The table below lists the band gap, ionisation energy, electron affinity and mean nearest-neighbour distance of 17 films that contain gallium, calculated with PBEsol in VASP.

```
crystal,crystal structure,film,band gap (eV),ionisation energy (eV),electron affinity (eV),mean nearest-neighbour distance (Å)
ScAlGaN3(110),I4mm,8.6 Å,1.6,4.16,2.608,2.0319
Al3Ga2As5(11-20),R3m,4.0 Å,1.7,5.48,3.784,2.3982
Al2GaInSb4(010),Cm,11.0 Å,0.5,4.71,4.223,2.6695
Ga4InAs2P3(11-20),R3m,4.0 Å,1.7,5.41,3.753,2.3386
Al2Ga3Sb3As2(010),Cm,4.2 Å,1.3,5.12,3.782,2.4749
AlGa2P3(100),C2,5.8 Å,0.4,5.45,5.081,2.3374
Al3Ga2SbAs4(11-20),R3m,8.2 Å,0.8,5.08,4.240,2.4637
Al4Ga2Sb3As3(11-20),–,"9 Å, As at the surface",0.8,4.94,4.178,2.5242
Al2GaSbAs2(11-20),P3m1,4.1 Å,1.6,5.35,3.758,2.4429
LiGaO2(001),P4_12_12,4.8 Å,2.6,6.13,3.535,1.8227
Ga2SiGeO7(010),Cm,8.2 Å,2.9,7.76,4.903,1.7294
AlGaO3(100),–,"12 Å, Al at the surface",3.1,6.83,3.714,1.8437
GaInSb2(11-20),P3m1,4.5 Å,1.3,5.06,3.810,2.6490
Al3Ga2Sb4P(11-20),R3m,4.2 Å,1.4,5.14,3.762,2.5213
Ga3In2SbAs4(11-20),R3m,6.3 Å,0.2,4.91,4.677,2.5016
Al2GaInS6(010),Cm,5.5 Å,1.9,6.06,4.193,2.2515
Al2GaSb3(010),Cm,13.0 Å,0.5,4.74,4.215,2.6494
```

Crystals with a larger mean nearest-neighbour distance mostly have a smaller band gap. One pair that goes against it is Al3Ga2Sb4P(11-20) (mean nearest-neighbour distance 2.5213 Å, band gap 1.4 eV) and AlGa2P3(100) (mean nearest-neighbour distance 2.3374 Å, band gap 0.4 eV). Al3Ga2Sb4P(11-20) has the larger mean nearest-neighbour distance, yet its band gap is larger. Ga4InAs2P3(11-20) and AlGa2P3(100) have nearly the same mean nearest-neighbour distance (2.3386 Å and 2.3374 Å), but their band gap differs clearly: 1.7 eV against 0.4 eV. Among these crystals, Ga2SiGeO7(010) has the smallest mean nearest-neighbour distance (1.7294 Å) and Al2GaInSb4(010) the largest (2.6695 Å).